**Formation energy and lattice parameter a of selected crystals of space group P3m1 that contain carbon**

The table lists the formation energy and lattice parameter a of 13 crystals of space group P3m1 that contain carbon, calculated with rev-vdW-DF2 in VASP. The mean atomic mass column is obtained from the formula, not from the calculations.

\begin{tabular}{lrrr}
\hline
crystal & formation energy (eV/atom) & a (Å) & mean atomic mass (u) \\
\hline
TiSi3C4 & -0.19 & 3.1324 & 23 \\
B2CS & -0.11 & 2.8637 & 16 \\
TiSi5SnC5 & -0.09 & 3.0965 & 31 \\
Si4GeSnC4 & -0.07 & 3.0920 & 35 \\
Ta2Si4GeC5 & 0.00 & 3.1196 & 51 \\
VSi2SnC2 & 0.23 & 3.0851 & 42 \\
Si2Ge3C3 & 0.26 & 3.0820 & 39 \\
Si2Ge2SnC & 0.30 & 3.2139 & 55 \\
Si4GePb2C5 & 0.35 & 3.1908 & 55 \\
HfGeSnC & 0.40 & 3.4567 & 95 \\
Ta4Ge3Sn4C5 & 0.41 & 3.4282 & 92 \\
Mo3Ge2Sn2C3 & 0.48 & 3.3420 & 71 \\
GeSn8C7 & 0.76 & 3.6330 & 69 \\
\hline
\end{tabular}

- The lattice parameter a ranges from 2.8637 Å for B2CS to 3.6330 Å for GeSn8C7.
- There is a general tendency for the lattice parameter a to increase with the mean atomic mass.
- The tendency does not hold for VSi2SnC2 and TiSi3C4. Although VSi2SnC2 has the higher mean atomic mass of the two (42 u, 23 u), its lattice parameter a of 3.0851 Å is smaller than the 3.1324 Å of TiSi3C4.